Using the unnamed code with HSE06, we calculated the formation energy, density and lattice parameter a of 12 crystals of space group Fm-3m. The table summarises these values. The mean atomic mass is simply worked out from the formula, so it is not a result of the calculations.

```json
[
  {"crystal": "CaTiF6", "formation energy (eV/atom)": -3.8349, "density (g/cm³)": 2.38, "a (Å)": 8.26, "mean atomic mass (u)": 25.2},
  {"crystal": "Mg2Sc6N", "formation energy (eV/atom)": -0.4771, "density (g/cm³)": 2.89, "a (Å)": 9.14, "mean atomic mass (u)": 36.9},
  {"crystal": "Sr2TiRuO6", "formation energy (eV/atom)": -2.5730, "density (g/cm³)": 5.88, "a (Å)": 7.80, "mean atomic mass (u)": 42.0},
  {"crystal": "Zn2Ni6C", "formation energy (eV/atom)": -0.1466, "density (g/cm³)": 8.66, "a (Å)": 7.24, "mean atomic mass (u)": 55.0},
  {"crystal": "Ba2TiTaO6", "formation energy (eV/atom)": -3.1206, "density (g/cm³)": 7.57, "a (Å)": 8.07, "mean atomic mass (u)": 59.9},
  {"crystal": "Ba2ZrTaO6", "formation energy (eV/atom)": -3.1728, "density (g/cm³)": 7.54, "a (Å)": 8.27, "mean atomic mass (u)": 64.3},
  {"crystal": "Cu7Rh", "formation energy (eV/atom)": -0.0086, "density (g/cm³)": 9.29, "a (Å)": 7.31, "mean atomic mass (u)": 68.5},
  {"crystal": "Cu7Pd", "formation energy (eV/atom)": -0.0790, "density (g/cm³)": 9.21, "a (Å)": 7.35, "mean atomic mass (u)": 68.9},
  {"crystal": "Ba2HfTaO6", "formation energy (eV/atom)": -3.1712, "density (g/cm³)": 8.63, "a (Å)": 8.25, "mean atomic mass (u)": 73.0},
  {"crystal": "Rh7Sn", "formation energy (eV/atom)": -0.1962, "density (g/cm³)": 12.30, "a (Å)": 7.68, "mean atomic mass (u)": 104.9},
  {"crystal": "TaNb3", "formation energy (eV/atom)": 0.0030, "density (g/cm³)": 10.67, "a (Å)": 6.59, "mean atomic mass (u)": 114.9},
  {"crystal": "TaMo3", "formation energy (eV/atom)": -0.1202, "density (g/cm³)": 12.21, "a (Å)": 6.34, "mean atomic mass (u)": 117.2}
]
```

Crystals with a higher formation energy mostly have a smaller lattice parameter a, although this is a tendency rather than a strict rule. Compare Mg2Sc6N with Ba2HfTaO6. Although the formation energy of Mg2Sc6N (-0.4771 eV/atom) is higher than that of Ba2HfTaO6 (-3.1712 eV/atom), the lattice parameter a of Mg2Sc6N (9.14 Å) is larger than that of Ba2HfTaO6 (8.25 Å). For Ba2TiTaO6 8.07 Å, Ba2ZrTaO6 8.27 Å, Ba2HfTaO6 8.25 Å, which differ only in one element from the same group, there is no consistent rise or fall in the lattice parameter a.